# Crystals that contain vanadium: calculated maximum atomic spin moments

For 11 crystals that contain vanadium we collect here the maximum atomic spin moments, obtained from calculations with vdW-DF-C09 in SIESTA. These calculations start from structures previously relaxed with PBE+D3(BJ). The mean atomic mass is not a result of the calculations. It follows directly from the chemical formula.

| crystal | structure | mean atomic mass (u) | max. spin moment of an atom (μB) |
|---|---|---|---|
| VSbTe4 | P6_3/mmc | 114 | 1.484 |
| VSn2Se6 | P-3m1 | 85 | 1.453 |
| VAlTe2Se2 | Pm | 82 | 1.223 |
| VSbSe4 | P6_3/mmc | 81 | 1.279 |
| VReTeS3 | P3m1 | 77 | 0.637 |
| VFeTe2S2 | Cm | 71 | 1.089 |
| V2Se3S | P3m1 | 62 | 0.795 |
| VReMo2S8 | P-6m2 | 57 | 0.453 |
| VSbS4 | P6_3/mmc | 50 | 1.024 |
| VSbN2Cl2 | R3m | 45 | 0.380 |
| V2WMoO10 | P-4 | 39 | 0.861 |

In this set, no crystal exceeds VSbTe4 in maximum atomic spin moment (1.484 μB), and none falls below VSbN2Cl2 (0.380 μB). There is a general tendency for the maximum atomic spin moment to be larger where the mean atomic mass is higher.

A counterexample is provided by VReTeS3 and VSbS4. With a mean atomic mass of 77 u, VReTeS3 lies above VSbS4 at 50 u, but its maximum atomic spin moment, at 0.637 μB, is smaller than the 1.024 μB found for VSbS4. The same kind of deviation appears for VReMo2S8 relative to V2WMoO10. Here VReMo2S8 has the higher mean atomic mass, 57 u against 39 u, and yet a maximum atomic spin moment of 0.453 μB, which is smaller than the value of 0.861 μB for V2WMoO10. For the 4 crystals that contain selenium, the maximum atomic spin moment averages 1.188 μB. The other crystals in the table average 0.847 μB.